**Calculated density, maximum atomic spin moment and effective hole mass for crystals of space group R3m**

We calculated density, maximum atomic spin moment and effective hole mass for 7 crystals of space group R3m with PBE in VASP, and the results are collected in the table below.

<table>
<tr><th>crystal</th><th>density (g/cm³)</th><th>max. spin moment of an atom (μB)</th><th>hole mass (mₑ)</th></tr>
<tr><td>Rb4MoSeS3</td><td>3.194</td><td>1.405</td><td>2.50</td></tr>
<tr><td>LiCrSeS</td><td>4.086</td><td>2.952</td><td>2.42</td></tr>
<tr><td>Rb4MoSe3S</td><td>3.482</td><td>1.433</td><td>2.33</td></tr>
<tr><td>FeSbO3</td><td>5.560</td><td>3.736</td><td>1.63</td></tr>
<tr><td>CrCuAsCl</td><td>4.908</td><td>3.035</td><td>1.02</td></tr>
<tr><td>KGdSeO</td><td>5.290</td><td>6.764</td><td>0.47</td></tr>
<tr><td>MgMnTe2</td><td>4.177</td><td>4.311</td><td>0.28</td></tr>
</table>

In most cases a larger maximum atomic spin moment goes along with a smaller effective hole mass. LiCrSeS goes against this: its maximum atomic spin moment is larger than that of Rb4MoSe3S (2.952 μB against 1.433 μB), yet its effective hole mass is larger (2.42 mₑ against 2.33 mₑ).